For 14 point defects in crystals that contain hafnium, this entry gives density of states near the Fermi level and outward shift of the neighbours as obtained from r2SCAN calculations in VASP 6.6.1.

```
crystal	crystal structure	defect	DOS within 0.4 eV of the Fermi level (states/eV per atom)	mean outward shift of neighbours (Å)
Zr3Hf2CN4	R3m	N vacancy (site 2 of 4), cell of 29 atoms	0.29	0.060
HfSi2	Cmcm	Hf-on-Si antisite (next to 6 Hf and 2 Si), cell of 30 atoms	0.25	0.038
Zr3Hf2NbN6	P2/m	N vacancy (next to 2 Hf, 2 Nb and 2 Zr), cell of 23 atoms	0.31	0.015
ZrHfC2	P4/mmm	C vacancy (next to 4 Hf and 2 Zr), cell of 31 atoms	0.18	0.085
HfTiN2	Pmmn	Hf-on-Ti antisite, cell of 32 atoms	0.34	0.015
HfTiSi4	F222	Hf vacancy, cell of 35 atoms	0.38	-0.088
HfTiMo2N2	Pm	Mo-on-Hf antisite, cell of 24 atoms	0.49	-0.025
ZrHf3N4	P4/mmm	Zr-on-Hf antisite (site 2 of 2), cell of 32 atoms	0.31	0.042
HfTiW2O8	Cmm2	Hf-on-W antisite (site 2 of 2), cell of 24 atoms	0.32	0.088
HfTiCN	R3m	Hf-on-Ti antisite, cell of 28 atoms	0.27	0.033
Hf2Ti3CN4	R3m	N-on-C antisite, cell of 40 atoms	0.35	0.013
ZrHf2CN2	P-3m1	C vacancy, cell of 23 atoms	0.28	0.054
HfTi7Si8	Fmmm	Si vacancy (site 2 of 2), cell of 31 atoms	0.62	-0.017
HfC	rock salt	C vacancy, cell of 31 atoms	0.16	0.081
```

- Crystals with a larger outward shift of the neighbours tend to have a lower density of states near the Fermi level.
- Compared with the Hf-on-Si antisite in HfSi2, the Hf-on-W antisite in HfTiW2O8 has a larger outward shift of the neighbours, 0.088 Å against 0.038 Å. Even so, its density of states near the Fermi level of 0.32 states/eV per atom is higher than that of the Hf-on-Si antisite in HfSi2, 0.25 states/eV per atom.
- Split by whether they contain silicon, the crystals give mean outward shifts of the neighbours of −0.022 Å for the 3 that do and 0.042 Å for the others.
- Between the Hf vacancy in HfTiSi4, at −0.088 Å, and the Hf-on-W antisite in HfTiW2O8, at 0.088 Å, lie all other outward shifts of the neighbours of the table.